# Computed maximum shift of a host atom and defect formation energy of point defects in crystals that contain germanium

Below you will find maximum shift of a host atom and defect formation energy of 18 point defects in crystals that contain germanium. The numbers come from rev-vdW-DF2 calculations run in VASP.

```
crystal      crystal structure                                                       defect  max. shift of a host atom (Å)  defect formation energy (eV)
GeSe2                CdI2 type                             O interstitial, cell of 28 atoms                          0.585                          -0.9
GeSnSeS                     Pm                   S vacancy (next to 3 Ge), cell of 31 atoms                          0.548                           2.4
InGe2SbSe5                P3m1                   Se vacancy (site 1 of 5), cell of 35 atoms                          0.401                           1.6
GeBi2Sb2Te7               P3m1                   Te vacancy (site 5 of 7), cell of 35 atoms                          0.371                           2.0
GeSb2Te3Se                 R3m                            Ge interstitial, cell of 29 atoms                          0.367                           1.6
GeSnSe2S2                 C2/m                                 Se vacancy, cell of 35 atoms                          0.351                           1.0
GeSb2S4                    R3m                    S vacancy (site 3 of 4), cell of 27 atoms                          0.349                           1.7
GeSb2Te2Se2                R3m  Ge-on-Sb antisite (next to 3 Sb and 3 Te), cell of 28 atoms                          0.276                           0.1
GeSnSe2                 Pmc2_1                                 Sn vacancy, cell of 31 atoms                          0.269                           2.0
ScGe2SbTe5                P3m1                          Sc-on-Sb antisite, cell of 36 atoms                          0.267                          -2.5
GeSb2Se4                   R3m                                 Ge vacancy, cell of 27 atoms                          0.210                           1.4
Sc2Ge2Te5                P-3m1                          Te-on-Ge antisite, cell of 36 atoms                          0.167                           1.7
GeSn               zinc blende                            Sn interstitial, cell of 33 atoms                          0.161                           2.6
GeBiSb3Te7                P3m1                   Te vacancy (site 1 of 7), cell of 35 atoms                          0.159                           1.6
Ge2BiSbS5                  R3m                          Sb-on-Bi antisite, cell of 36 atoms                          0.155                           0.1
Ge2SeS                  Pmn2_1                           S-on-Se antisite, cell of 32 atoms                          0.094                          -0.3
GeSe                       R3m                          Ge-on-Se antisite, cell of 32 atoms                          0.093                           1.3
GeSnO2                  P4/nmm                          Ge-on-Sn antisite, cell of 32 atoms                          0.063                           0.4
```

There is no obvious pattern connecting maximum shift of a host atom with defect formation energy in the table. Of all the crystals listed, the O interstitial in GeSe2 has the largest maximum shift of a host atom (0.585 Å) and the Ge-on-Sn antisite in GeSnO2 the smallest (0.063 Å). Look at the Sn vacancy in GeSnSe2 and the Sc-on-Sb antisite in ScGe2SbTe5: with maximum shift of a host atom at 0.269 Å and 0.267 Å they are close, yet the defect formation energy is 2.0 eV for one and -2.5 eV for the other. For the record, the defects carry no charge, and the energies assume atoms are exchanged with the pure elements.